Using SevenNet 0.13.0 and SevenNet-l3i5+D3(BJ), the formation energy, mean nearest-neighbour distance and density were calculated for 8 crystals that contain fluorine, as listed in the table below.

```
crystal                formation energy (eV/atom)  mean nearest-neighbour distance (Å)  density (g/cm³)
SrBiS2F (P4/nmm)                           −1.930                                2.571              5.6
BaMgAsF (P4/nmm)                           −2.102                                2.668              4.6
KCdCO3F (P-6m2)                            −1.815                                1.778              3.8
MgZnF4 (Cmmm)                              −2.978                                2.007              4.0
SiH22C16Br6N2F2 (P-1)                      −0.353                                1.312              2.3
CaF2 (Pnma)                                −4.010                                2.317              3.5
La2Y2N3F3 (Pm)                             −2.619                                2.341              5.7
Rb2KAlF6 (Fm-3m)                           −3.296                                2.157              3.5
```

The highest density belongs to La2Y2N3F3, and the lowest to SiH22C16Br6N2F2. A higher density tends to come with a larger mean nearest-neighbour distance in this table.

MgZnF4 and CaF2 go against this: MgZnF4 has a density of 4.0 g/cm³ and CaF2 one of 3.5 g/cm³, but the mean nearest-neighbour distance is 2.007 Å for MgZnF4 and 2.317 Å for CaF2, so that of MgZnF4 is smaller. La2Y2N3F3 and BaMgAsF are a further exception. La2Y2N3F3 has the higher density (5.7 g/cm³ against 4.6 g/cm³), yet its mean nearest-neighbour distance is smaller (2.341 Å against 2.668 Å).